The following table contains calculated mean nearest-neighbour distance and density of states near the Fermi level for 9 crystals of space group P-62m. The calculations were done with r2SCAN in VASP.

| crystal | mean nearest-neighbour distance (Å) | DOS within 0.2 eV of the Fermi level (states/eV per atom) |
|---|---|---|
| ZrGaNi | 2.5709 | 0.348 |
| Ti5Nb | 2.9012 | 1.362 |
| MnFeP | 2.3283 | 0.300 |
| Ti5Ta | 2.8944 | 1.352 |
| TiOsP | 2.4535 | 0.669 |
| Pd2Si | 2.4625 | 0.203 |
| ZrO | 2.1851 | 0.029 |
| Zr6NiSn2 | 2.8365 | 0.889 |
| NiRuSi | 2.4258 | 1.020 |

I obtain the largest mean nearest-neighbour distance for Ti5Nb, with 2.9012 Å, and the smallest for ZrO, with 2.1851 Å. As a rule, though with some exceptions, I find a higher density of states near the Fermi level for crystals whose mean nearest-neighbour distance is larger. The tendency does not hold for ZrGaNi and NiRuSi. The mean nearest-neighbour distance of ZrGaNi is larger (2.5709 Å, against 2.4258 Å for NiRuSi). Its density of states near the Fermi level is lower (0.348 states/eV per atom, against 1.020 states/eV per atom).